The table lists the volume per atom and density of 14 crystals that contain iodine, calculated with SevenNet-0 in SevenNet. The mean atomic mass follows from the formula alone and does not come from the calculations.

```
crystal	structure	mean atomic mass (u)	volume per atom (Å³)	density (g/cm³)
Na3I2Cl	P-3m1	59.70	30.5	3.25
K2Au2I3Cl3	Fmm2	95.92	37.1	4.30
NaZnHI2	Pmmm	68.64	24.7	4.61
Li8I7Cl	Fm-3m	61.20	26.2	3.89
SrI2	fluorite	113.81	43.7	4.32
MnHI	P6_3/mmc	60.95	25.7	3.94
Cu4ICl3	P-43m	60.93	21.7	4.65
K2ReI6	Fm-3m	113.98	41.4	4.57
Cs2HgPdI5Cl	Fmm2	124.28	43.3	4.77
Cs3SnPb2I9	P-3m1	138.26	51.5	4.46
Ba6SiGeI4	Fdd2	119.36	45.7	4.34
K2Au2I3Br3	Fmm2	109.25	38.4	4.72
Sr2IN	R-3m	79.04	27.6	4.76
LiI	rock salt	66.92	27.3	4.07
```

The mean atomic mass mostly increases with the volume per atom, so a larger volume per atom usually means a higher mean atomic mass. The tendency does not hold for Na3I2Cl and NaZnHI2. Although Na3I2Cl has a larger volume per atom, 30.5 Å³ compared with 24.7 Å³, its mean atomic mass of 59.70 u is lower than the 68.64 u of NaZnHI2. The largest volume per atom in the table belongs to Cs3SnPb2I9, at 51.5 Å³, and the smallest volume per atom to Cu4ICl3, at 21.7 Å³.